**Table of maximum atomic spin moment and maximum gap near the Fermi level for point defects in crystals that contain zirconium**

Below are the maximum atomic spin moment and maximum gap near the Fermi level of 6 point defects in crystals that contain zirconium. All values were calculated with AM05 in VASP. Structural relaxation had been done separately, with PBE.

| crystal | crystal structure | defect | max. spin moment of an atom (μB) | max. gap near the Fermi level (eV) |
|---|---|---|---|---|
| ZrSi5N8 | I-4 | N vacancy (next to 3 Si), cell of 27 atoms | 0.171 | 1.2 |
| ZrCd2O4 | spinel | N-doped, cell of 28 atoms | 0.416 | 1.4 |
| ZrO2 | Ccce | 25% N, −3.6% biaxial strain in the (110) plane | 0.436 | 2.0 |
| Zr3GeO8 | I-42m | Zr vacancy (8-fold site), cell of 23 atoms | 0.481 | 3.9 |
| Zr2HfTiSi4O16 | C2 | Si vacancy (site 1 of 3), cell of 23 atoms | 0.577 | 2.3 |
| Zr3HfO8 | P-42m | Nb-doped, cell of 24 atoms | 0.727 | 3.2 |

Of all entries, the maximum gap near the Fermi level was largest for the Zr vacancy in Zr3GeO8 (3.9 eV) and smallest for the N vacancy in ZrSi5N8 (1.2 eV). As a tendency, crystals with a larger maximum atomic spin moment also showed a larger maximum gap near the Fermi level. A counterexample was the Si vacancy in Zr2HfTiSi4O16 compared with the Zr vacancy in Zr3GeO8. Its maximum atomic spin moment of 0.577 μB exceeded the 0.481 μB of the Zr vacancy in Zr3GeO8, but its maximum gap near the Fermi level of 2.3 eV was smaller than the 3.9 eV of the Zr vacancy in Zr3GeO8.